For 11 crystals of space group Cmcm that contain silicon, the following table gives the density and lattice parameter a. All values were calculated with r2SCAN+rVV10, using the unnamed plane-wave code.

```
crystal	density (g/cm³)	a (Å)
VSi2	4.628	3.37
Si2Te	3.934	3.98
Si	2.160	3.82
TiSi2	4.091	3.52
Hf3Ni2Si3	10.236	3.81
TiCo2Mo2Si3	7.107	3.47
SiPbO3	8.534	2.82
Hf3Co2Si3	10.316	3.79
NbSi2	5.527	3.54
MgSiO3	4.129	2.68
MoSi2	6.244	3.21
```

The lattice parameter a ranges from 2.68 Å for MgSiO3 to 3.98 Å for Si2Te. The lattice parameter a and the density of these crystals do not appear to be related in any clear way. With a lattice parameter a of 3.82 Å, Si is very close to Hf3Ni2Si3, at 3.81 Å. The density is another matter: 2.160 g/cm³ for Si, 10.236 g/cm³ for Hf3Ni2Si3.